For 11 crystals that contain gallium, the table gives mean nearest-neighbour distance and density. The values come from PET-OMat-S calculations that I run in UPET. No calculation goes into the mean atomic mass. The formula fixes it.

| crystal | structure | mean nearest-neighbour distance (Å) | density (g/cm³) | mean atomic mass (u) |
|---|---|---|---|---|
| Al3GaInP5 | Imm2 | 2.4066 | 3.2 | 42.04 |
| Al5GaSb2As3P | Pm | 2.4950 | 3.9 | 58.66 |
| Al2Ga2As3P | Cm | 2.4352 | 4.1 | 56.14 |
| AlGa | Pm | 2.8658 | 4.6 | 48.35 |
| GaGeBiS4 | I-4m2 | 2.5907 | 5.1 | 68.51 |
| Ga3InSb4 | P-4m2 | 2.7221 | 5.3 | 101.38 |
| LuGaAsP | Pmm2 | 2.5209 | 5.5 | 87.65 |
| Ga5InSb5N | Pmm2 | 2.5702 | 5.5 | 90.52 |
| Ti6GaSb | P-6m2 | 2.8848 | 5.8 | 59.84 |
| GaIn | C2/m | 3.0401 | 6.5 | 92.27 |
| GaBi | zinc blende | 2.8025 | 6.8 | 139.35 |

As a rule, though not a strict one, a crystal with a higher density also has a higher mean atomic mass. Ti6GaSb and Ga3InSb4 go against this: Ti6GaSb has the higher density (5.8 g/cm³ against 5.3 g/cm³), yet its mean atomic mass is lower, 59.84 u against 101.38 u.

Although Ga3InSb4 has heavier atoms than Ti6GaSb, it is the less dense of the two. Its volume per atom is 31.59 Å³ compared with 17.14 Å³, and that outweighs the extra mass. One more counterexample involves Al5GaSb2As3P and AlGa. For Al5GaSb2As3P the density is 3.9 g/cm³, and for AlGa it is 4.6 g/cm³, so AlGa has the higher density, but the mean atomic mass of AlGa (48.35 u) is lower than that of Al5GaSb2As3P (58.66 u). The lower density of Al5GaSb2As3P comes from the room its atoms take up. They occupy 25.17 Å³ each, while those of AlGa occupy 17.58 Å³, and this more than offsets the heavier atoms of Al5GaSb2As3P. The crystals that contain aluminium (4 of them) have a mean density of 3.9 g/cm³, the others one of 5.8 g/cm³. Of all the crystals here, GaBi comes out with the highest density (6.8 g/cm³), while Al3GaInP5 has the lowest (3.2 g/cm³).

Calculations of this kind cannot show that all of these crystals can be made. Some of them exist only on paper.